### Single layers: energy above the bulk and band gap

r2SCAN+D3(BJ) calculations in VASP supplied the energy above the bulk and band gap of the 8 single layers in the following table.

| crystal | energy above the bulk (J/m²) | band gap (eV) |
|---|---|---|
| ZrPt2Te3Se3 | 0.40 | 0.251 |
| TiSnSe3S | 0.32 | 0.000 |
| Ga2AsI | 0.25 | 0.257 |
| NbMoS4 | 0.49 | 0.000 |
| GaSb3Te2SeS3 | 0.32 | 0.721 |
| Cu2Bi2SeSO2 | 2.10 | 0.000 |
| VSn2Se6 | 0.33 | 0.000 |
| In2SbI | 0.21 | 0.949 |

Sorting the table by energy above the bulk shows the band gap decreasing for the most part. An exception is ZrPt2Te3Se3: its energy above the bulk is higher than that of TiSnSe3S (0.40 J/m² against 0.32 J/m²), yet its band gap is larger (0.251 eV against 0.000 eV).